For 10 crystals of space group I-42m, the table gives volume per atom, formation energy and band gap. Everything in it was computed with PBEsol in VASP.

```
crystal,volume per atom (Å³),formation energy (eV/atom),band gap (eV)
CaRu2PbO6,11.662,-1.466,0.000
ScAl2BiO6,10.019,-2.691,2.644
Li2HgPbTe4,32.612,-0.370,0.000
Zr4H3F,13.494,-0.858,0.000
ScV2AgO6,10.201,-2.243,0.000
CdCu2SiTe4,27.353,-0.136,0.386
CdCu2GeTe4,28.006,-0.135,0.000
CdCu2SnTe4,29.521,-0.169,0.000
CdAu2GeTe4,30.923,-0.076,0.000
ZnCdHg2Te4,32.715,-0.260,0.000
```

The formation energy ranges from -2.691 eV/atom for ScAl2BiO6 up to -0.076 eV/atom for CdAu2GeTe4. Going up in formation energy, the volume per atom mostly goes up as well: a higher formation energy tends to come with a larger volume per atom. A case that breaks the pattern is CdCu2SiTe4. Its formation energy is higher than that of Li2HgPbTe4 (-0.136 eV/atom vs. -0.370 eV/atom), and still its volume per atom is smaller, 27.353 Å³ against 32.612 Å³ for Li2HgPbTe4. CdCu2GeTe4 and ZnCdHg2Te4 are another exception: CdCu2GeTe4 has the higher formation energy (-0.135 eV/atom against -0.260 eV/atom), but its volume per atom is smaller (28.006 Å³ against 32.715 Å³). For CdCu2SiTe4 -0.136 eV/atom, CdCu2GeTe4 -0.135 eV/atom, CdCu2SnTe4 -0.169 eV/atom, where only one element is replaced by the next one down its group, the formation energy changes direction along the way. Split the table by whether the crystals contain oxygen: the 3 that do average -2.133 eV/atom in formation energy, the others -0.286 eV/atom.